This entry lists 9 crystals of space group Imm2 that contain arsenic together with their band gap, lattice parameter a and density, which I obtained from PBE+D3(BJ) calculations in GPAW 26.7.0.

```
crystal    band gap (eV)  a (Å)  density (g/cm³)
Al4GaAs5             1.4   4.02              4.0
Al2BAs2P             0.5   3.67              3.7
Al2GaAs2P            1.5   3.97              3.8
Al3Sb2As             1.1   4.24              4.1
In3Sb2As             0.0   4.52              5.7
Ga3AsP2              1.2   3.93              4.5
Al2InAs2P            1.5   4.06              4.1
Al3SbAs2             1.1   4.12              3.9
Ga3Sb2As             0.0   4.24              5.4
```

- In this set the density is lowest for Al2BAs2P (3.7 g/cm³) and highest for In3Sb2As (5.7 g/cm³).
- Crystals with a larger lattice parameter a mostly have a higher density as well, though not without exceptions.
- Al3SbAs2 does not fit this: its lattice parameter a is larger than that of Ga3AsP2 (4.12 Å against 3.93 Å), yet its density is lower (3.9 g/cm³ against 4.5 g/cm³).
- Mean density: 3.9 g/cm³ over the 6 crystals that contain aluminium, 5.2 g/cm³ over the rest.

With PBE+D3(BJ), the calculated band gaps usually come out smaller than the measured values.